Calculated longitudinal speed of sound, Debye temperature, elastic constant C13 and shear modulus for crystals of space group P3m1 that contain nitrogen

The table below contains 6 crystals of space group P3m1 that contain nitrogen. For each of them it gives the longitudinal speed of sound, Debye temperature, elastic constant C13 and shear modulus, which were calculated with PET-OMat-S using UPET.

| crystal | longitudinal speed of sound (km/s) | elastic Debye temperature (K) | C13 (GPa) | shear modulus (GPa) |
|---|---|---|---|---|
| Al5GaAs3N3 | 6.18 | 439.91 | 63 | 45 |
| Ga8P3N5 | 6.21 | 477.93 | 65 | 64 |
| HfMoN2 | 6.43 | 535.92 | 231 | 147 |
| Zr3Hf2NbN6 | 6.76 | 558.92 | 134 | 140 |
| Nb4WCN4 | 7.81 | 672.99 | 162 | 193 |
| ZrCr3CN3 | 8.17 | 746.13 | 181 | 152 |

Every crystal holds the same place whether the table is sorted by Debye temperature or by longitudinal speed of sound. ZrCr3CN3 has the highest longitudinal speed of sound in this set, 8.17 km/s, while Al5GaAs3N3 has the lowest, 6.18 km/s.